For 13 crystals of space group Cm I ran LDA calculations in SIESTA. The table gives the resulting effective electron mass, volume per atom and formation energy.

```
crystal         electron mass (mₑ)  volume per atom (Å³)  formation energy (eV/atom)
Na2MgSnSe3S                  0.227                  27.9                      -0.909
MgGa2In2CdO8                 0.206                  12.1                      -2.096
Al2In3BAs6                   0.042                  23.4                      -0.165
Al2Ga2InSb5                  0.033                  29.5                      -0.130
Ga2In2SeS3                   0.129                  23.9                      -0.635
Sc3AlB2N6                    1.768                  11.7                      -1.596
In4Si2GeSnO14                0.289                  12.4                      -2.175
YAl2GaN4                     0.258                  12.2                      -1.563
Mg2ZnCdS4                    0.190                  21.9                      -1.158
CdSn5O6                      0.410                  16.6                      -1.530
Mg2TeS                       0.224                  27.0                      -1.167
Mg2ZnCd3Te2Se4               0.107                  27.4                      -0.652
Al3InSbAs3                   0.093                  25.3                      -0.327
```

Crystals with a higher formation energy mostly have a smaller effective electron mass. Compare CdSn5O6 and MgGa2In2CdO8. The formation energy of CdSn5O6 is higher (-1.530 eV/atom against -2.096 eV/atom), but its effective electron mass, 0.410 mₑ, is larger than that of MgGa2In2CdO8, 0.206 mₑ. The effective electron mass is largest for Sc3AlB2N6, with 1.768 mₑ, and smallest for Al2Ga2InSb5, with 0.033 mₑ.